# Computed surface energy and mean nearest-neighbour distance for a set of films with (100) faces

For 10 films with (100) faces, the surface energy and mean nearest-neighbour distance were calculated with PBE using VASP, and the results are collected in the following table.

| crystal | crystal structure | film | surface energy (J/m²) | mean nearest-neighbour distance (Å) |
|---|---|---|---|---|
| CaAg(100) | Cmcm | 4.1 Å | 0.6 | 2.9576 |
| AuPd(100) | P4/nmm | 4.3 Å | 1.3 | 2.7452 |
| NiCuAgSn(100) | Pmn2_1 | 4.5 Å | 0.8 | 2.6298 |
| Cu6Pt(100) | C2/m | 12.9 Å | 1.4 | 2.5369 |
| Ga2SbAsP2(100) | Imm2 | 7.8 Å | 0.5 | 2.4654 |
| AlIn4P5(100) | Imm2 | 4.1 Å | 0.5 | 2.4358 |
| Pd2TeSe3(100) | P2_1 | 6.1 Å | 0.2 | 2.4326 |
| Pt2SiGe(100) | Pmn2_1 | 7.3 Å | 1.2 | 2.4209 |
| CaCo2As2(100) | I4/mmm | 6.0 Å | 1.1 | 2.4123 |
| HfTiO4(100) | P2_1 | 14.8 Å | 1.2 | 1.9647 |

Of the crystals listed, CaAg(100) has the largest mean nearest-neighbour distance (2.9576 Å), while the smallest mean nearest-neighbour distance belongs to HfTiO4(100) (1.9647 Å). Comparing the mean nearest-neighbour distance with the surface energy across the table reveals no clear trend.